This table summarises the degree of spin polarisation near the Fermi level and density of states near the Fermi level of 7 crystals that contain zirconium. Each value comes from an r2SCAN calculation run in the unnamed plane-wave code.

| crystal | degree of spin polarisation (%) | DOS within 0.2 eV of the Fermi level (states/eV per atom) |
|---|---|---|
| ZrVGe2 (P4/mmm) | 48.5 | 0.43 |
| Sr2ZrRuO6 (P4/mmm) | 88.3 | 0.20 |
| BaZrFe2O6 (P4/mmm) | 60.7 | 0.43 |
| Sr2ZrRuO6 (I4/m) | 100.0 | 0.28 |
| ZrV (Cmmm) | 17.7 | 1.34 |
| ZrVN2 (P4/mmm) | 52.2 | 0.41 |
| ZrRuPb2O6 (Fm-3m) | 100.0 | 0.28 |

As a rule, though not in every case, the degree of spin polarisation near the Fermi level is lower where the density of states near the Fermi level is higher. For Sr2ZrRuO6 (I4/m) and Sr2ZrRuO6 (P4/mmm) the pattern is reversed: Sr2ZrRuO6 (I4/m) has the higher density of states near the Fermi level (0.28 states/eV per atom vs 0.20 states/eV per atom) but the higher degree of spin polarisation near the Fermi level (100.0 % vs 88.3 %). For the 3 entries that contain vanadium, the mean density of states near the Fermi level comes to 0.73 states/eV per atom. For all other entries it is 0.30 states/eV per atom. The density of states near the Fermi level ranges from 0.20 states/eV per atom for Sr2ZrRuO6 (P4/mmm) to 1.34 states/eV per atom for ZrV.